# Calculation of density of states near the Fermi level and net spin moment per atom for crystals that contain strontium

For 9 crystals that contain strontium, the density of states near the Fermi level and net spin moment per atom were calculated with PBE using Quantum ESPRESSO, and the values are given below. Prior to these calculations, all structures were relaxed with PBEsol.

\begin{tabular}{lrrr}
\hline
crystal & structure & DOS within 0.2 eV of the Fermi level (states/eV per atom) & net moment per atom (μB) \\
\hline
SrRu2PbO6 & Imm2 & 0.41 & 0.37 \\
SrFeSnBi & I4/mmm & 1.05 & 0.00 \\
Sr2MgOsO6 & Fm-3m & 0.36 & 0.20 \\
Sr2RuBiO6 & P4/mmm & 0.32 & 0.20 \\
Sr2NbRuO6 & P4/mmm & 0.24 & 0.11 \\
SrRuO3 & cubic perovskite & 0.50 & 0.33 \\
SrCoNO2 & P4/mmm & 0.68 & 0.09 \\
SrFePbBi & I4/mmm & 1.06 & 0.00 \\
BaSrCr2O6 & Fm-3m & 0.74 & 0.00 \\
\hline
\end{tabular}

The density of states near the Fermi level ranges from 0.24 states/eV per atom for Sr2NbRuO6 to 1.06 states/eV per atom for SrFePbBi. Where the net spin moment per atom is larger, the density of states near the Fermi level is mostly lower. Against the trend, a larger net spin moment per atom is found for SrRu2PbO6 than for Sr2NbRuO6 (0.37 μB and 0.11 μB), whereas the density of states near the Fermi level of SrRu2PbO6 is higher: 0.41 states/eV per atom, compared with 0.24 states/eV per atom. Among the crystals, 4 contain ruthenium. Their mean density of states near the Fermi level is 0.37 states/eV per atom, against 0.78 states/eV per atom for the remainder.